Using PET-OMat-S in UPET, we calculated the distance to the site's neighbours and change in volume per atom of 13 point defects in crystals that contain phosphorus, which the table below summarizes.

\begin{tabular}{lrrrr}
\hline
crystal & crystal structure & defect & mean distance to neighbours (Å) & change in volume (\%) \\
\hline
Al3Ga3As4P2 & P3m1 & Pb-doped, cell of 36 atoms & 2.709 & 2.2 \\
MoP2 & Cmc2\_1 & Ag-doped, cell of 36 atoms & 2.623 & 1.7 \\
Ga2BP3 & Cc & S-doped, cell of 36 atoms & 2.028 & 0.1 \\
GaBP2 & P3m1 & Zn-doped, cell of 36 atoms & 2.280 & -0.6 \\
Ga2In2As3P & R3m & Sn-doped, cell of 32 atoms & 2.617 & 0.4 \\
GaAlP2 & P3m1 & N-doped, cell of 36 atoms & 2.067 & -3.0 \\
Al3Ga3As2P4 & Pmm2 & Sb-doped, cell of 24 atoms & 2.598 & 2.2 \\
Ga3In3As5P & Pmm2 & 20\% S & 2.613 & 0.6 \\
AlIn2PN2 & P3m1 & As-doped, cell of 36 atoms & 2.439 & 0.7 \\
TaNb3P4 & Cm & 11.1\% Mo & 2.517 & -0.9 \\
GaInAsP & I2\_12\_12\_1 & Si-doped, cell of 32 atoms & 2.483 & -0.3 \\
In5As4P & I-4 & 8.33\% Te & 2.923 & 2.0 \\
Nb3AsP2 & Cm & 16.7\% C & 2.425 & -1.9 \\
\hline
\end{tabular}

The distance to the site's neighbours mostly increases together with the change in volume per atom. Compared with TaNb3P4 with 11.1% Mo, S-doped Ga2BP3 has a larger change in volume per atom (0.1 % against −0.9 %) but a smaller distance to the site's neighbours (2.028 Å against 2.517 Å), contrary to the trend. Averaged over the 7 crystals that contain arsenic, the distance to the site's neighbours is 2.624 Å, against 2.326 Å for the other crystals. The distance to the site's neighbours is largest for In5As4P with 8.33% Te (2.923 Å) and smallest for S-doped Ga2BP3 (2.028 Å).